### The density of states near the Fermi level and formation energy of crystals that contain lithium

I ran PBEsol calculations in GPAW for 7 crystals that contain lithium, and the table collects the resulting density of states near the Fermi level and formation energy.

\begin{tabular}{lrrr}
\hline
crystal & structure & DOS within 0.2 eV of the Fermi level (states/eV per atom) & formation energy (eV/atom) \\
\hline
Li4ZnAg2Sn & R3m & 0.3 & -0.2966 \\
Li4AlAgPt2 & R-3m & 0.3 & -0.3907 \\
Li3MgTl4 & P-4m2 & 0.4 & -0.1373 \\
LiTiIr2 & Heusler & 0.5 & -0.5740 \\
LiSc2Ru & Heusler & 0.7 & -0.3201 \\
Li5Zr2 & R-3m & 0.7 & 0.3980 \\
Li2CeP2 & P4/nmm & 1.5 & -0.8530 \\
\hline
\end{tabular}

I looked for a link between the density of states near the Fermi level and the formation energy in these crystals and did not find a clear one.